The 19 crystals of space group I-4m2 that contain tellurium in the table are listed with their density, volume per atom and formation energy. These were obtained from calculations with PBEsol in GPAW. The column of mean atomic mass is derived from the formula and is not a result of the calculations.

| crystal | density (g/cm³) | volume per atom (Å³) | mean atomic mass (u) | formation energy (eV/atom) |
|---|---|---|---|---|
| GeBiSbTe4 | 6.9 | 31.26 | 130.5 | -0.0256 |
| CuPtTeS | 9.8 | 17.75 | 104.6 | -0.0421 |
| GeBi2Te4 | 7.4 | 32.25 | 143.0 | -0.0470 |
| GeSb2Te2Se2 | 6.1 | 28.34 | 104.2 | -0.0610 |
| GaPbBiTe4 | 7.1 | 33.12 | 142.3 | -0.0648 |
| SnSb2Te4 | 6.4 | 32.32 | 124.7 | -0.0655 |
| Ga2GeTe4 | 6.5 | 26.37 | 103.2 | -0.0852 |
| GeBi2Te2Se2 | 7.1 | 30.07 | 129.1 | -0.1013 |
| In2GeTe4 | 6.6 | 29.30 | 116.1 | -0.1087 |
| PbBi2Te4 | 7.7 | 35.01 | 162.2 | -0.1308 |
| Hg3Te2S | 7.8 | 31.39 | 148.2 | -0.1618 |
| ScGaGeTe4 | 6.1 | 27.27 | 99.7 | -0.4051 |
| Cd3Te2Se | 5.8 | 31.82 | 111.9 | -0.4314 |
| Cd3Te2S | 5.7 | 30.52 | 104.1 | -0.4379 |
| ZnCd2Te2S | 5.6 | 28.57 | 96.2 | -0.4505 |
| YGeSbTe4 | 6.1 | 31.04 | 113.4 | -0.4619 |
| Zn3Te2S | 5.4 | 24.73 | 80.6 | -0.4950 |
| MgCd2Te2S | 4.9 | 30.31 | 89.4 | -0.5830 |
| KLiHgTe2 | 5.6 | 30.03 | 100.4 | -0.7400 |

The mean atomic mass and the density tend to rise together. An exception: GeBiSbTe4, with a higher mean atomic mass than CuPtTeS (130.5 u against 104.6 u), has a density of 6.9 g/cm³, which is lower than the 9.8 g/cm³ of CuPtTeS.

Density equals mean atomic mass over volume per atom. For GeBiSbTe4 the mean atomic mass is larger than for CuPtTeS, but the volume per atom is also larger, 31.26 Å³ against 17.75 Å³, and by a greater factor. Hence GeBiSbTe4 is the less dense crystal. Another counterexample: the mean atomic mass is higher for Cd3Te2Se (111.9 u) than for Ga2GeTe4 (103.2 u), whereas the density is lower for Cd3Te2Se (5.8 g/cm³) than for Ga2GeTe4 (6.5 g/cm³). Cd3Te2Se has heavier atoms than Ga2GeTe4 and is nevertheless less dense. Its atoms take up more room, 31.82 Å³ per atom compared with 26.37 Å³, and since density is mean atomic mass over volume per atom, this is what makes Cd3Te2Se the less dense crystal.